For 16 point defects in crystals that contain cadmium, distance to the site's neighbours and maximum gap near the Fermi level were calculated with PBEsol using VASP 6.6.1. The results are given below.

| crystal | crystal structure | defect | mean distance to neighbours (Å) | max. gap near the Fermi level (eV) |
|---|---|---|---|---|
| Cd2TeSe | P-4m2 | P-doped, −2.4% biaxial strain in the (001) plane, cell of 32 atoms | 2.49 | 0.38 |
| MgCd3O4 | Amm2 | La-doped, cell of 32 atoms | 2.28 | 0.41 |
| CdCu2SnS4 | I-42m | 12.5% Mg | 2.45 | 0.44 |
| Cd2SeS | Cm | P-doped, cell of 24 atoms | 2.50 | 0.57 |
| K4CdAs2 | R-3m | Ba-doped, cell of 28 atoms | 3.73 | 0.61 |
| ZnCdTe2 | R3m | 6.25% I | 2.93 | 0.62 |
| ZnCdSe2 | P3m1 | Br-doped, cell of 36 atoms | 2.78 | 0.67 |
| MgCd3Se2S2 | Cmm2 | In-doped, cell of 32 atoms | 2.59 | 0.93 |
| MgCdTe2 | P3m1 | S-doped, cell of 36 atoms | 2.55 | 1.01 |
| MgCd2S3 | P3m1 | As-doped, cell of 24 atoms | 2.59 | 1.03 |
| Mg2ZnCdO4 | Amm2 | In-doped, cell of 32 atoms | 2.11 | 1.17 |
| CdZnS2 | P3m1 | Te-doped, cell of 36 atoms | 2.64 | 1.30 |
| MgZn2CdS4 | Amm2 | In-doped, cell of 32 atoms | 2.61 | 1.50 |
| Al2CdSe4 | I-4 | Bi-doped, cell of 35 atoms | 2.86 | 1.53 |
| CdCl2 | – | 8.33% Sb, sheet | 2.82 | 3.10 |
| Mg3CdF8 | Cmcm | Na-doped, cell of 24 atoms | 2.21 | 5.23 |

From these data, no systematic connection between distance to the site's neighbours and maximum gap near the Fermi level can be stated.